Calculated effective hole mass, effective electron mass and band gap of crystals that contain oxygen

Below are PBE+D3(BJ) values of effective hole mass, effective electron mass and band gap for 8 crystals that contain oxygen, all calculated with GPAW 26.7.0.

```
crystal    structure  hole mass (mₑ)  electron mass (mₑ)  band gap (eV)
MgSnO2          Amm2           0.618                 0.2            0.6
TiPb9O11          P4           1.628                 0.5            1.7
HgO           P3_121           1.677                 1.9            1.2
HfTiGe2O8       Pmm2           3.782                 0.4            2.1
ZrHfSi2O8       Amm2           1.404                 0.4            2.8
SrO        rock salt           0.866                 0.5            3.4
ZnSiO3          C2/m           1.476                 0.4            2.6
ZnSn2O3       P2_1/m           0.831                 0.5            0.7
```

Within these crystals, the band gap gives little guide to the effective hole mass. SrO has the largest band gap (3.4 eV) and MgSnO2 the smallest band gap (0.6 eV).